### Computed minimum optical phonon frequency, maximum zone-centre phonon frequency without LO shift and lattice parameter a in crystals with the half-Heusler structure

The table below lists the minimum optical phonon frequency, maximum zone-centre phonon frequency without LO shift and lattice parameter a of 13 crystals with the half-Heusler structure, which I calculated with LDA in VASP 6.6.1.

```
crystal  min. optical phonon at Γ (cm⁻¹)  max. phonon at Γ, no LO shift (cm⁻¹)  a (Å)
CeTeO                             -127.5                                   193   6.57
CeSeO                               74.1                                   235   6.18
LaPtBi                              92.5                                   138   6.82
MgCdGe                             141.8                                   213   6.31
AuSiAs                             145.7                                   182   6.12
CeSO                               149.4                                   334   5.97
AlCuAu                             165.9                                   253   5.76
CaLiBi                             176.8                                   244   7.05
TiPtGe                             202.5                                   253   5.88
PtMoSi                             224.8                                   263   5.84
NiRuSi                             228.0                                   298   5.42
LiZnP                              246.5                                   386   5.61
LiAlGe                             299.2                                   340   5.92
```

If we sort the table by lattice parameter a, NiRuSi comes at one end with 5.42 Å and CaLiBi at the other with 7.05 Å. As a rough rule, the higher the maximum zone-centre phonon frequency without LO shift, the smaller the lattice parameter a, with some exceptions. Not every pair fits. For CaLiBi and AuSiAs the maximum zone-centre phonon frequency without LO shift is 244 cm⁻¹ and 182 cm⁻¹, the lattice parameter a 7.05 Å and 6.12 Å, so CaLiBi has the larger lattice parameter a in spite of its higher maximum zone-centre phonon frequency without LO shift. The mean lattice parameter a is 5.79 Å for the 3 crystals that contain silicon and 6.21 Å for all others. Keep in mind how I read this table: any negative phonon frequency is an imaginary one, so the structure it belongs to is not stable in this form.